### Crystals of four elements: band gaps

This table holds band gaps for 8 crystals of four elements. The calculations used r2SCAN as implemented in VASP 6.6.1. The structures were relaxed beforehand with PBE. Mean atomic masses come from the formulas, not from the calculations.

| crystal | structure | mean atomic mass (u) | band gap (eV) |
|---|---|---|---|
| Li6BrClO2 | P4/mmm | 18.90 | 5.34 |
| LiAgH2O2 | Pm | 24.80 | 0.42 |
| YSc2InN4 | P2/m | 43.71 | 1.22 |
| La2TiCoO6 | Fm-3m | 48.06 | 0.00 |
| Y2Sc3InP6 | Cm | 51.11 | 0.00 |
| Si3Ge3Sn2C2 | P3m1 | 56.36 | 0.00 |
| RbCaIBr2 | Pmma | 82.45 | 4.16 |
| SnPbTeS | R3m | 121.39 | 0.43 |

Sorted by band gap, the crystals show no clear pattern in mean atomic mass.